# Table: Debye temperature, density and elastic constant C11 of crystals of two elements

Here you find 9 crystals of two elements, each with its Debye temperature, density and elastic constant C11. These numbers come from PET-MAD-S 1.6+D3(BJ) calculations run in UPET.

| crystal | elastic Debye temperature (K) | density (g/cm³) | C11 (GPa) |
|---|---|---|---|
| Si3N4 (Fd-3m) | 1304.1 | 4.081 | 539 |
| HfO2 (Pa-3) | 484.3 | 10.251 | 420 |
| GaP (zinc blende) | 422.2 | 4.198 | 126 |
| SrS (rock salt) | 344.8 | 3.652 | 126 |
| CaSe (rock salt) | 340.0 | 3.843 | 120 |
| BeTe (wurtzite) | 316.7 | 5.092 | 112 |
| MgTe (rock salt) | 287.8 | 4.901 | 96 |
| InSb (wurtzite) | 193.1 | 5.712 | 75 |
| HgS (zinc blende) | 135.0 | 7.512 | 63 |

The highest elastic constant C11 in the table belongs to Si3N4, with 539 GPa, and the lowest to HgS, with 63 GPa. On the whole, a higher elastic constant C11 tends to come with a higher Debye temperature.